Calculated minimum direct gaps for crystals of space group I4/mcm

We calculated the minimum direct gaps of 7 crystals of space group I4/mcm with LDA in FLEUR, and the table collects the results. A relaxation with r2SCAN preceded these calculations and fixed the structures. The mean atomic mass was obtained from the chemical formula rather than from the calculations.

| crystal | minimum direct gap (eV) | mean atomic mass (u) |
|---|---|---|
| LaAlO3 | 3.560 | 42.8 |
| CaTiO3 | 2.258 | 27.2 |
| SrSnO3 | 1.732 | 50.9 |
| YTlSe2 | 1.408 | 112.8 |
| InTlS2 | 0.724 | 95.8 |
| GaTlS2 | 0.552 | 84.6 |
| InTlSe2 | 0.530 | 119.3 |

A larger minimum direct gap tends to go with a lower mean atomic mass in this table. The tendency does not hold for YTlSe2 and GaTlS2. Although YTlSe2 has the larger minimum direct gap, 1.408 eV compared with 0.552 eV, its mean atomic mass of 112.8 u is higher than the 84.6 u of GaTlS2.